Listed are 11 crystals of three elements together with their band gaps. The numbers come from calculations with evGW@r2SCAN, run in VASP. The geometries used here come from an earlier relaxation with HSE06, not with the method that produced the tabulated values. The mean atomic mass is not a calculated result. It follows directly from the chemical formula.

\begin{tabular}{lrr}
\hline
crystal & mean atomic mass (u) & band gap (eV) \\
\hline
KNbO3 (P4mm) & 36.0 & 3.514 \\
MgGeP2 (I-42d) & 39.7 & 2.156 \\
Li3NbO4 (I-43m) & 22.2 & 7.000 \\
Si3Ge3N8 (R3) & 29.6 & 5.567 \\
GaAuS2 (I-42d) & 82.7 & 0.939 \\
MgBe2N2 (P-3m1) & 14.1 & 6.323 \\
CsBaI3 (Cmcm) & 130.2 & 6.579 \\
Cs2PtCl6 (Fm-3m) & 74.8 & 5.665 \\
Ta3NbO10 (Cm) & 56.8 & 3.820 \\
ScTiO3 (Pmn2\_1) & 28.2 & 0.668 \\
CsCaI3 (Cmcm) & 110.7 & 6.804 \\
\hline
\end{tabular}

At 7.000 eV, Li3NbO4 tops the table in band gap, while ScTiO3 sits at the bottom with 0.668 eV. The band gap does not appear to depend in any clear way on the mean atomic mass for these crystals. Among these crystals, 3 contain caesium. Their mean band gap is 6.349 eV, while the rest have a mean band gap of 3.748 eV.